### Maximum gap near the Fermi level and distance to the site's neighbours for zirconium-doped crystals

Below are 9 zirconium-doped crystals with their maximum gap near the Fermi level and distance to the site's neighbours. All values are calculated: rev-vdW-DF2, run in VASP.

| crystal | crystal structure | defect | max. gap near the Fermi level (eV) | mean distance to neighbours (Å) |
|---|---|---|---|---|
| Hf3SeS5 | P3m1 | Zr-doped, cell of 36 atoms | 0.439 | 2.6189 |
| TiSn2S6 | P-3m1 | Zr-doped, cell of 36 atoms | 0.348 | 2.5727 |
| HfSnS4 | P3m1 | Zr-doped, cell of 24 atoms | 1.006 | 2.5698 |
| ScGe2SbTe5 | P3m1 | Zr-doped, cell of 36 atoms | 0.341 | 2.9455 |
| AgBiSCl2 | Cmcm | Zr-doped, cell of 30 atoms | 1.178 | 2.7075 |
| GeBi2Sb2Te7 | P3m1 | Zr-doped, cell of 36 atoms | 0.382 | 2.9541 |
| TiS3 | P2_1/m | Zr-doped, cell of 32 atoms | 0.352 | 2.6185 |
| Hf2Se3S | P3m1 | Zr-doped, cell of 24 atoms | 0.297 | 2.6869 |
| SnBiSbTe4 | R3m | Zr-doped, cell of 28 atoms | 0.557 | 2.9563 |

The maximum gap near the Fermi level is largest for Zr-doped AgBiSCl2, with 1.178 eV, and smallest for Zr-doped Hf2Se3S, with 0.297 eV. The maximum gap near the Fermi level and the distance to the site's neighbours show no clear connection here.